Crystals with the zinc-blende structure: calculated static permittivity and refractive index

Using the unnamed code with r2SCAN+D4, we obtained the static permittivity and refractive index of 7 crystals with the zinc-blende structure, listed below. The mean atomic mass is set by the formula, not by the calculations.

| crystal | static relative permittivity | long-wavelength refractive index | mean atomic mass (u) |
|---|---|---|---|
| AlN | 8 | 2.060 | 20 |
| ZnS | 8 | 2.331 | 49 |
| MgSe | 7 | 2.059 | 52 |
| GaN | 10 | 2.336 | 42 |
| BeS | 7 | 2.228 | 21 |
| AlAs | 10 | 2.859 | 51 |
| CdS | 9 | 2.343 | 72 |

At the two ends of the refractive index range sit AlAs, with 2.859, and MgSe, with 2.059. Crystals with a higher refractive index tend to have a higher static permittivity as well. Compare BeS and AlN: the refractive index is higher for BeS (2.228 against 2.060), while the static permittivity of BeS is lower (7 against 8).